All values in the table come from vdW-DF-C09 calculations in SIESTA, and they cover the maximum zone-centre phonon frequency without LO shift and mean nearest-neighbour distance of 7 crystals of space group R3m that contain selenium.

```
crystal    max. phonon at Γ, no LO shift (cm⁻¹)  mean nearest-neighbour distance (Å)
CoPtSeO                                   617.6                                2.058
ZnCdSe2                                   214.2                                2.519
GaSbTe2Se                                 190.0                                2.864
CdPbSeS                                   209.4                                2.827
In2TeSe                                   213.5                                2.764
LiSbSeO                                   347.6                                2.497
Al2TeSe                                   446.8                                2.572
```

Crystals with a larger mean nearest-neighbour distance mostly have a lower maximum zone-centre phonon frequency without LO shift, though not in every case. Al2TeSe and ZnCdSe2 go the other way. The mean nearest-neighbour distance is 2.572 Å for Al2TeSe and 2.519 Å for ZnCdSe2, so larger for Al2TeSe, but the maximum zone-centre phonon frequency without LO shift of Al2TeSe is higher, 446.8 cm⁻¹ against 214.2 cm⁻¹. Looking at mean nearest-neighbour distance, GaSbTe2Se comes out highest at 2.864 Å and CoPtSeO lowest at 2.058 Å.